**Films with (11-20) faces: calculated surface energy and density of states near the Fermi level**

The table below lists the calculated surface energy and density of states near the Fermi level of 16 films with (11-20) faces. All values were obtained with PBEsol in Quantum ESPRESSO 7.5.

| crystal | crystal structure | film | surface energy (J/m²) | DOS within 0.2 eV of the Fermi level (states/eV per atom) |
|---|---|---|---|---|
| HfTaN2(11-20) | P-6m2 | 9.0 Å | 2.716 | 0.485 |
| CdSnTe2(11-20) | R-3m | 6.5 Å | 0.452 | 0.344 |
| MgCu3(11-20) | R-3m | 4.1 Å | 1.261 | 0.364 |
| Ni2AsP(11-20) | P-6m2 | 5.2 Å | 1.124 | 0.417 |
| Si2GeC(11-20) | R3m | 6.8 Å | 0.662 | 0.195 |
| Zr2CN(11-20) | R-3m | 6.5 Å | 3.225 | 0.504 |
| Ti2CN(11-20) | R-3m | 6.0 Å | 3.481 | 0.551 |
| NiPd(11-20) | R-3m | 8.0 Å | 2.091 | 1.651 |
| FePd(11-20) | R-3m | 9.3 Å | 2.028 | 0.867 |
| Nb2C(11-20) | CdI2 type | 6.2 Å | 3.362 | 0.854 |
| ZrB2(11-20) | P6/mmm | 6.3 Å | 3.773 | 0.394 |
| Si6SnC(11-20) | R3m | 7.5 Å | 0.892 | 0.211 |
| Si4GeC(11-20) | P3m1 | 7.3 Å | 1.216 | 0.212 |
| Ti2CS(11-20) | P6_3/mmc | 6.3 Å | 2.549 | 0.526 |
| NaMoSO(11-20) | R3m | 7.6 Å | 0.226 | 0.365 |
| SrHfB2C2(11-20) | P-3m1 | 8.9 Å | 1.306 | 0.354 |

The density of states near the Fermi level ranges from 0.195 states/eV per atom for Si2GeC(11-20) up to 1.651 states/eV per atom for NiPd(11-20). There is a broad tendency for the surface energy to be higher in crystals whose density of states near the Fermi level is higher.

The trend does not hold for FePd(11-20) and ZrB2(11-20). Although the density of states near the Fermi level of FePd(11-20), 0.867 states/eV per atom, is higher than that of ZrB2(11-20), 0.394 states/eV per atom, its surface energy is lower, at 2.028 J/m² against 3.773 J/m². The same kind of exception also appears for NaMoSO(11-20) and Si4GeC(11-20), where the higher density of states near the Fermi level belongs to NaMoSO(11-20) (0.365 states/eV per atom against 0.212 states/eV per atom) and yet the surface energy of NaMoSO(11-20) is lower, at 0.226 J/m² compared with 1.216 J/m² for Si4GeC(11-20). Of the entries, 3 crystals contain silicon, and their mean density of states near the Fermi level is 0.206 states/eV per atom, whereas the remaining crystals average 0.590 states/eV per atom.